Mean nearest-neighbour distance, work function and density of states near the Fermi level of films with (110) faces: calculated values

In the table that follows, 9 films with (110) faces are listed together with their mean nearest-neighbour distance, work function and density of states near the Fermi level. These values were not measured but calculated, with PBEsol in VASP.

\begin{tabular}{lrrrrr}
\hline
crystal & crystal structure & film & mean nearest-neighbour distance (Å) & work function (eV) & DOS within 0.2 eV of the Fermi level (states/eV per atom) \\
\hline
ScZn(110) & CsCl type & 14.0 Å & 2.8363 & 3.885 & 1.1 \\
LuYMgAl(110) & F-43m & 7.6 Å & 3.0686 & 3.842 & 0.7 \\
LiAg(110) & – & 10 Å, Ag at the surface & 2.5753 & 3.978 & 0.3 \\
NiPd(110) & P4/mmm & 7.5 Å & 2.5277 & 5.084 & 1.7 \\
AlGaAu(110) & P4mm & 10.8 Å & 2.5761 & 4.626 & 0.3 \\
Al5Co2(110) & – & 10 Å, Co at the surface & 2.3892 & 4.657 & 0.6 \\
NiW(110) & P4/mmm & 11.3 Å & 2.5527 & 4.470 & 0.9 \\
Cu(110) & fcc & 11.3 Å & 2.4720 & 4.475 & 0.3 \\
YNbPd(110) & – & 9 Å, Pd at the surface & 2.6534 & 3.361 & 1.1 \\
\hline
\end{tabular}

The mean nearest-neighbour distance and the work function largely ran against each other: a larger mean nearest-neighbour distance usually came with a smaller work function. One exception was AlGaAu(110): its mean nearest-neighbour distance was larger than that of NiW(110) (2.5761 Å against 2.5527 Å), yet its work function, 4.626 eV, was larger than the 4.470 eV of NiW(110). Among the crystals of the table, LuYMgAl(110) had the largest mean nearest-neighbour distance, at 3.0686 Å, and Al5Co2(110) the smallest, at 2.3892 Å.